The table below lists bulk moduli for 6 crystals that contain phosphorus, calculated with PBEsol+D3(BJ) in GPAW. The average atomic mass column is taken from the chemical formula, not computed.

```json
[
  {"crystal": "B12AsP (R3m)", "bulk modulus (GPa)": 203.79, "mean atomic mass (u)": 16.8},
  {"crystal": "B2AsP (P-4m2)", "bulk modulus (GPa)": 161.79, "mean atomic mass (u)": 31.9},
  {"crystal": "GaBP2 (P3m1)", "bulk modulus (GPa)": 116.00, "mean atomic mass (u)": 35.6},
  {"crystal": "GaBP2 (R3m)", "bulk modulus (GPa)": 115.66, "mean atomic mass (u)": 35.6},
  {"crystal": "Al3AsP2 (P3m1)", "bulk modulus (GPa)": 86.05, "mean atomic mass (u)": 36.3},
  {"crystal": "Al2AsP (Pmn2_1)", "bulk modulus (GPa)": 83.81, "mean atomic mass (u)": 40.0}
]
```

The bulk modulus of B12AsP is the highest in the set (203.79 GPa), and that of Al2AsP is the lowest (83.81 GPa). In most cases, the crystal with the higher bulk modulus has the lower mean atomic mass.